Listed below are the surface energy and mean nearest-neighbour distance of 9 films that contain iridium, as calculated using PET-OMat-S and the UPET code.

| crystal | crystal structure | film | surface energy (J/m²) | mean nearest-neighbour distance (Å) |
|---|---|---|---|---|
| LaIr2As2(100) | P4/nmm | 6.5 Å | 0.90 | 2.5974 |
| Al3Cu2Ir(010) | Cmmm | 12.5 Å | 1.11 | 2.5955 |
| TiIrSi2(100) | Pmn2_1 | 7.9 Å | 1.34 | 2.4649 |
| LaIr2Si2(100) | P4/nmm | 8.4 Å | 1.42 | 2.5585 |
| IrWO4(100) | Cmmm | 9.8 Å | 1.60 | 1.9895 |
| Cu5Ir(100) | C2/m | 6.3 Å | 1.62 | 2.5628 |
| ZrTaIr2Si2(100) | Pmn2_1 | 3.9 Å | 2.24 | 2.5137 |
| Co3Ni2Ir(10-10) | P-3m1 | 8.8 Å | 2.25 | 2.4377 |
| IrRu(11-20) | WC type | 6.8 Å | 3.07 | 2.5991 |

Of all entries, IrRu(11-20) shows the highest surface energy, 3.07 J/m², and LaIr2As2(100) the lowest, 0.90 J/m². We find no systematic dependence of the surface energy on the mean nearest-neighbour distance among these crystals. A similar mean nearest-neighbour distance does not imply a similar surface energy, as LaIr2As2(100) (2.5974 Å, 0.90 J/m²) and IrRu(11-20) (2.5991 Å, 3.07 J/m²) show.